### Computed volume per atom and effective hole mass across crystals of four elements

Here we look at 8 crystals of four elements. Their volume per atom and effective hole mass were calculated in SIESTA with PBEsol+D3, and the table below shows the results.

| crystal | structure | volume per atom (Å³) | hole mass (mₑ) |
|---|---|---|---|
| Ga6Sb2AsP3 | P1 | 23.09 | 0.1 |
| KAg2PS4 | I-42m | 21.15 | 0.4 |
| MgZnCdS3 | P3m1 | 21.91 | 0.5 |
| Ca2ZnCl2O2 | I4/mmm | 15.60 | 0.7 |
| AlIn2BN4 | I-4 | 11.12 | 1.1 |
| LaB2BrO4 | P-1 | 13.52 | 1.4 |
| Cs3KNa4Se4 | P-43m | 36.53 | 1.7 |
| Cs2RbKS6 | Cm | 28.56 | 2.3 |

Of all the crystals here, Cs3KNa4Se4 has the largest volume per atom (36.53 Å³), while AlIn2BN4 has the smallest (11.12 Å³). For this set of crystals, the volume per atom neither rises nor falls in any recognisable way with the effective hole mass. Averaged over the 3 crystals that contain potassium, the volume per atom comes to 28.75 Å³, compared with 17.05 Å³ for the rest of the table.